Here are the band gap and mean nearest-neighbour distance of 9 single layers that contain fluorine. None of these values is taken from experiment: each comes from my own rev-vdW-DF2 calculation in VASP.

| crystal | band gap (eV) | mean nearest-neighbour distance (Å) |
|---|---|---|
| PbIF | 2.3 | 2.83 |
| PtAsF | 1.9 | 2.35 |
| BaSnF4 | 4.0 | 2.35 |
| SnPbNF | 0.3 | 2.31 |
| AgF2 | 0.0 | 2.10 |
| Ni2As3P2F3 | 0.0 | 1.99 |
| SnF4 | 3.9 | 1.97 |
| MnOF | 0.0 | 1.90 |
| WO2F2 | 2.4 | 1.82 |

- I looked for a connection between the mean nearest-neighbour distance and the band gap but see none that is clear.
- Nearly the same mean nearest-neighbour distance does not mean the same band gap here: BaSnF4 has 2.35 Å and 4.0 eV, SnPbNF has 2.31 Å and 0.3 eV.
- The 3 crystals that contain tin have a mean band gap of 2.7 eV. For the others the mean is 1.1 eV.